Results for point defects in crystals that contain phosphorus: maximum shift of a host atom and defect formation energy

The values in this table were calculated, not taken from elsewhere: maximum shift of a host atom and defect formation energy for 13 point defects in crystals that contain phosphorus, from PET-OMat-S runs in UPET.

| crystal | crystal structure | defect | max. shift of a host atom (Å) | defect formation energy (eV) |
|---|---|---|---|---|
| WP | WC type | P vacancy, cell of 35 atoms | 0.064 | 1.84 |
| Ga3InAsP3 | P3m1 | As-on-Ga antisite (next to 3 As and 1 P), cell of 32 atoms | 0.124 | 1.89 |
| Al3GaP4 | Cm | P vacancy (site 2 of 4), cell of 31 atoms | 0.145 | 3.67 |
| Ga2In3As2P3 | R3m | Ga-on-In antisite (next to 3 As and 1 P), cell of 30 atoms | 0.154 | -0.41 |
| AlGa2As2P | P3m1 | Al vacancy, cell of 23 atoms | 0.165 | 3.72 |
| In6SbAs2P3 | Cm | In interstitial, cell of 25 atoms | 0.282 | 2.18 |
| Al2In4AsP5 | Pm | P vacancy (site 4 of 5), cell of 23 atoms | 0.307 | 2.50 |
| Al3GaAsP3 | R3m | P vacancy (next to 1 Al and 3 Ga), cell of 31 atoms | 0.383 | 3.22 |
| GaInP2 | R3m | In vacancy, cell of 27 atoms | 0.387 | 3.70 |
| In3SbAsP | P3m1 | Sb vacancy, cell of 23 atoms | 0.458 | 1.56 |
| Al2In3As2P3 | R3m | In vacancy (site 2 of 3), cell of 29 atoms | 0.520 | 2.63 |
| In5Sb2AsP2 | R3m | In vacancy (next to 1 As and 3 Sb), cell of 29 atoms | 0.638 | 1.65 |
| Ga2BP3 | Cc | B interstitial, cell of 37 atoms | 0.848 | 2.77 |

In this table the maximum shift of a host atom and the defect formation energy showed no clear relation. Of all the crystals in the table, the Al vacancy in AlGa2As2P came out with the highest defect formation energy, 3.72 eV, while the Ga-on-In antisite in Ga2In3As2P3 came out with the lowest defect formation energy, -0.41 eV.